Table contents: transverse speed of sound, shear modulus, bulk modulus and lattice parameter b of 11 crystals of space group Amm2 that contain lead, from SevenNet-0 calculations performed with SevenNet.

```
crystal        transverse speed of sound (km/s)  shear modulus (GPa)  bulk modulus (GPa)  b (Å)
Ti2Pb2SO5                                 2.125                29.37                  62   8.77
BaPb3HF7                                  1.684                19.06                  54   8.43
BaSrPb2HF7                                1.891                21.12                  54   8.43
SiGe6Pb                                   1.432                11.07                  47   8.36
Si3Ge4Pb                                  1.370                 9.21                  50   8.31
SrHf2PbO6                                 2.926                74.94                 131   8.25
CaZr2PbO6                                 2.747                45.34                 100   8.20
Li8GePbO8                                 2.970                35.15                  67   8.16
CaHf2PbO6                                 2.746                63.01                 124   8.14
BaCaTi4Pb2O12                             2.618                39.86                  61   7.66
Ba2TiPbO6                                 2.873                56.06                  87   6.07
```

The shear modulus of SrHf2PbO6, 74.94 GPa, is the maximum of the set. The minimum, 9.21 GPa, belongs to Si3Ge4Pb. A higher shear modulus is mostly accompanied by a higher bulk modulus. Compared with Si3Ge4Pb, SiGe6Pb has a higher shear modulus (11.07 GPa against 9.21 GPa), while its bulk modulus is lower (47 GPa against 50 GPa). The shear modulus averages 49.10 GPa over the 7 entries that contain oxygen and 15.12 GPa over all other entries.